## Calculated surface energy and mean nearest-neighbour distance of films that contain aluminium

This table collects surface energy and mean nearest-neighbour distance for 13 films that contain aluminium, each calculated with SevenNet-0+D3(BJ) in SevenNet.

| crystal | crystal structure | film | surface energy (J/m²) | mean nearest-neighbour distance (Å) |
|---|---|---|---|---|
| ScAlInN3(11-20) | P3m1 | 9.4 Å | 2.01 | 2.034 |
| AlGa3Sb2As2(11-20) | P3m1 | 8.4 Å | 0.60 | 2.502 |
| Al2O3(0001) | R-3c | 6.6 Å | 1.95 | 1.784 |
| Al5As2P3(11-20) | R3m | 7.9 Å | 0.98 | 2.354 |
| Al2SiGeO7(010) | Cm | 7.8 Å | 1.79 | 1.727 |
| AlGa2N3(11-20) | P3m1 | 4.7 Å | 2.21 | 1.849 |
| Al4C3(10-11) | R-3m | 8.7 Å | 1.88 | 1.960 |
| TaAlO4(010) | Pbcn | 16.9 Å | 1.54 | 1.860 |
| Al2GaAsP2(010) | Imm2 | 7.8 Å | 0.99 | 2.346 |
| InAlN2(110) | I-42d | 10.1 Å | 2.02 | 1.929 |
| GaAlP2(11-20) | P3m1 | 7.7 Å | 0.99 | 2.333 |
| Al2InAs2P(010) | Cm | 6.1 Å | 0.84 | 2.404 |
| ScAl3N4(11-20) | P3m1 | 4.8 Å | 2.15 | 1.856 |

The mean nearest-neighbour distance is largest for AlGa3Sb2As2(11-20) and smallest for Al2SiGeO7(010), at 2.502 Å and 1.727 Å respectively. Crystals with a higher surface energy mostly have a smaller mean nearest-neighbour distance. Compare InAlN2(110) with Al2SiGeO7(010). InAlN2(110) has the higher surface energy, 2.02 J/m² against 1.79 J/m², and still its mean nearest-neighbour distance of 1.929 Å is larger than the 1.727 Å of Al2SiGeO7(010).